Volume per atom and density in crystals that contain selenium, computed values

For 19 crystals that contain selenium, volume per atom and density were computed using PBEsol in VASP 6.6.1, and the results are collected below. Unlike the other columns, the mean atomic mass needs no calculation, only the formula.

| crystal | structure | volume per atom (Å³) | density (g/cm³) | mean atomic mass (u) |
|---|---|---|---|---|
| WSeO6 | R-3 | 10.9 | 6.81 | 45 |
| TiSeS | I2_12_12_1 | 25.5 | 3.45 | 53 |
| Zn4SeS3 | Pm | 20.0 | 4.53 | 55 |
| MgZn2CdSe2S2 | P3m1 | 23.0 | 4.41 | 61 |
| ScAgSeO | I4_1md | 17.0 | 6.06 | 62 |
| KLaTi2Se6 | P4/mmm | 24.2 | 5.13 | 75 |
| Zn5PbSe4S2 | Cm | 23.1 | 5.47 | 76 |
| Sn8SeS7 | P2/m | 24.0 | 5.42 | 78 |
| CdCuSe2 | R3m | 23.6 | 5.88 | 83 |
| Ca2Zr2Te3Se3 | Amm2 | 30.2 | 4.85 | 88 |
| Sb2Se3 | R-3m | 24.6 | 6.48 | 96 |
| Zn2Hg3Se2S3 | Cm | 24.0 | 6.82 | 99 |
| In4Te2SeS | Cm | 28.2 | 6.08 | 103 |
| MgHg4SeS4 | R3m | 25.6 | 6.71 | 103 |
| CdSnTeSe | P4/mmm | 26.6 | 6.82 | 109 |
| Pt2TeSeS2 | Pm | 19.4 | 9.43 | 110 |
| Ag2HgSiTe3Se | Cm | 29.1 | 6.47 | 113 |
| Hf3PbSe8 | Cmmm | 26.8 | 7.11 | 115 |
| SnPb3Te3Se | P4/mmm | 31.6 | 7.90 | 150 |

- At 31.6 Å³, the volume per atom of SnPb3Te3Se is the largest in the set, while WSeO6 sits at the bottom with 10.9 Å³.
- The volume per atom mostly follows the mean atomic mass: the higher the one, the larger the other, with some exceptions.
- Compare Pt2TeSeS2 with TiSeS. The mean atomic mass of Pt2TeSeS2 is 110 u, that of TiSeS 53 u, and yet the volume per atom of Pt2TeSeS2 (19.4 Å³) is smaller than that of TiSeS (25.5 Å³).
- Mean volume per atom: 27.5 Å³ for the 6 crystals that contain tellurium, 22.5 Å³ for all others.